Results for point defects in crystals that contain zinc: outward shift of the neighbours and defect formation energy

For 15 point defects in crystals that contain zinc, we calculated the outward shift of the neighbours and defect formation energy with SevenNet-0, using SevenNet. The results are collected in the table below.

| crystal | crystal structure | defect | mean outward shift of neighbours (Å) | defect formation energy (eV) |
|---|---|---|---|---|
| Zn2Cd2HgS5 | R3m | S vacancy (next to 3 Cd and 1 Zn), cell of 29 atoms | -0.168 | 2.48 |
| Zn3CdO4 | P3m1 | Zn-on-Cd antisite, cell of 32 atoms | -0.166 | -1.10 |
| MgZn3O4 | I-42m | O vacancy, +2.4% biaxial strain in the (001) plane, cell of 31 atoms | -0.142 | 5.03 |
| MgZnCd2O4 | Pm | O vacancy (next to 3 Cd and 1 Mg), cell of 31 atoms | -0.139 | 3.25 |
| LiZn2Ru | Heusler | Zn vacancy, cell of 31 atoms | -0.107 | 1.90 |
| ZnS | I-4m2 | Zn vacancy, −1% biaxial strain in the (001) plane, cell of 31 atoms | -0.104 | 1.56 |
| MgZn2Cd3S6 | Cm | Cd vacancy (site 3 of 3), cell of 23 atoms | -0.092 | 3.35 |
| ZnSiO3 | C2/m | O vacancy (next to 3 Si and 1 Zn), cell of 29 atoms | -0.070 | 5.78 |
| Mg3Zn5O8 | Pm | O vacancy (site 3 of 8), cell of 31 atoms | -0.068 | 6.02 |
| Zn2AlNi3 | P4/mmm | Ni vacancy (14-fold site), cell of 23 atoms | -0.033 | 0.82 |
| Zn3HgS4 | Pm | Zn vacancy (site 3 of 3), +2% biaxial strain in the (010) plane, cell of 31 atoms | -0.031 | 2.86 |
| ZnIn4CdO8 | F-43m | Zn-on-In antisite, cell of 28 atoms | -0.028 | 1.71 |
| MgZnO2 | R-3m | Zn vacancy, cell of 51 atoms | 0.135 | 2.76 |
| ZnGeAs2 | I-42d | As vacancy, cell of 31 atoms | 0.147 | 1.52 |
| ZnGaTlO4 | R3m | Tl vacancy, cell of 27 atoms | 0.173 | 4.98 |

In this table, the outward shift of the neighbours shows no clear dependence on the defect formation energy. The outward shift of the neighbours is largest for the Tl vacancy in ZnGaTlO4 (0.173 Å) and smallest for the S vacancy in Zn2Cd2HgS5 (-0.168 Å).

The defects considered here are neutral. Their energies are given for atoms exchanged with the pure elements.